Crystals of space group R3 and their density and effective electron mass

We look at the density and effective electron mass of 16 crystals of space group R3. The numbers are calculated, not measured. The method is PBEsol, and the program is VASP.

| crystal | density (g/cm³) | electron mass (mₑ) |
|---|---|---|
| ZnCdSi2S6 | 3.839 | 0.570 |
| LiHgAs3O6 | 4.210 | 0.843 |
| Ga7As3P4 | 4.697 | 0.075 |
| Li2SbAsO6 | 4.847 | 0.458 |
| Al2SiSnO6 | 4.990 | 0.686 |
| YSc2InO6 | 5.168 | 0.527 |
| MgZn5Te6 | 5.356 | 0.102 |
| MgZnSn2O6 | 6.162 | 0.236 |
| TiZnCdSnO6 | 6.299 | 0.362 |
| Al2Ga5BiO12 | 6.586 | 0.468 |
| ZnIn2SnO6 | 6.998 | 0.167 |
| HfZn2GeO6 | 7.572 | 0.304 |
| LuGaIn2O6 | 7.856 | 0.248 |
| GaInBi2O6 | 8.448 | 0.447 |
| Pt4SbP7 | 9.518 | 0.208 |
| Os4Si3Ge | 13.909 | 1.702 |

The density does not follow the effective electron mass in any clear way. Neither rises nor falls with the other. Consider the 3 crystals that contain arsenic. Their density averages 4.585 g/cm³. For all other crystals, the average is 7.131 g/cm³. The density is highest for Os4Si3Ge (13.909 g/cm³). It is lowest for ZnCdSi2S6 (3.839 g/cm³).